For 11 crystals of space group Cmcm that contain germanium, we collect here the density, mean nearest-neighbour distance and formation energy as obtained from PET-MAD-S 1.6 calculations carried out in UPET 0.3.1.

| crystal | density (g/cm³) | mean nearest-neighbour distance (Å) | formation energy (eV/atom) |
|---|---|---|---|
| WSiGe | 11.092 | 2.63 | -0.06 |
| YRe2GeC | 11.395 | 2.21 | -0.38 |
| TiGe2 | 6.705 | 2.60 | -0.41 |
| HfTiCu2Ge2 | 9.085 | 2.56 | -0.51 |
| TlGeI3 | 5.859 | 3.11 | -0.63 |
| ThGe2 | 8.875 | 2.84 | -0.66 |
| BaGe | 5.267 | 3.06 | -0.74 |
| Li2La2Ge3 | 5.545 | 2.75 | -0.81 |
| ZrGe | 7.180 | 2.70 | -0.87 |
| ScGe | 5.110 | 2.69 | -0.90 |
| YGe | 5.866 | 2.83 | -0.99 |

Crystals with a higher density tend to have a higher formation energy as well. An example of an exception is provided by ZrGe and TlGeI3. The density is higher for ZrGe (7.180 g/cm³) than for TlGeI3 (5.859 g/cm³), but the formation energy is lower for ZrGe, at -0.87 eV/atom against -0.63 eV/atom. At one end of the range stands YRe2GeC, with a density of 11.395 g/cm³, and at the other ScGe, with 5.110 g/cm³.